Computed mean nearest-neighbour distance, formation energy and minimum direct gap for crystals that contain selenium

For this table we took 20 crystals that contain selenium and ran r2SCAN+D4 calculations in the unnamed plane-wave code to get their mean nearest-neighbour distance, formation energy and minimum direct gap. The mean atomic mass in the table was not a calculated result. It followed directly from the formula.

| crystal | structure | mean nearest-neighbour distance (Å) | formation energy (eV/atom) | minimum direct gap (eV) | mean atomic mass (u) |
|---|---|---|---|---|---|
| H3SeC4 | P2_1/c | 1.22 | 0.10 | 2.59 | 16.25 |
| LiH3Se3C | Pna2_1 | 1.60 | -0.07 | 2.27 | 32.36 |
| ZnBe3TeSe2S | Cm | 2.24 | -0.82 | 2.15 | 51.25 |
| Ba4Cu2Se3O3 | Cm | 2.34 | -1.78 | 0.53 | 80.11 |
| InCuSe2 | P6_3/mmc | 2.36 | -0.37 | 0.80 | 84.08 |
| Ga2SeS | P-6m2 | 2.39 | -0.75 | 1.68 | 62.62 |
| Al4Se3S | P3m1 | 2.41 | -0.87 | 2.74 | 47.11 |
| GaSe | R3m | 2.44 | -0.68 | 1.48 | 74.35 |
| Ga3InSe4 | P2_1/m | 2.47 | -0.66 | 1.23 | 79.98 |
| Al2TeSe | P-6m2 | 2.55 | -0.60 | 1.74 | 65.13 |
| Cd2SeS | I-42d | 2.57 | -0.80 | 1.29 | 83.96 |
| In2SeS | P-3m1 | 2.58 | -0.71 | 1.06 | 85.17 |
| In2SeS | R3m | 2.58 | -0.71 | 1.03 | 85.17 |
| InAgSe2 | I-42d | 2.61 | -0.52 | 0.41 | 95.16 |
| In4Se3S | P3m1 | 2.62 | -0.69 | 0.92 | 91.03 |
| In6Te2Se3S | Cm | 2.64 | -0.60 | 0.84 | 101.09 |
| BeCd5Te4Se2 | P3m1 | 2.65 | -0.54 | 0.74 | 103.28 |
| ZnCd5Te4Se2 | P3m1 | 2.70 | -0.59 | 0.77 | 107.98 |
| Bi4SeS5 | Pm | 2.78 | -0.48 | 0.96 | 107.52 |
| Bi3SbTe3Se3 | R3m | 2.98 | -0.32 | 0.55 | 136.84 |

- Al4Se3S stood out with the largest minimum direct gap of the set, 2.74 eV, and InAgSe2 with the smallest minimum direct gap, 0.41 eV.
- We saw mean atomic mass run against minimum direct gap in the main, so that a larger minimum direct gap usually went with a lower mean atomic mass.
- One exception was Bi4SeS5 against Ba4Cu2Se3O3. Bi4SeS5 had the larger minimum direct gap (0.96 eV against 0.53 eV), yet its mean atomic mass was higher, 107.52 u against 80.11 u.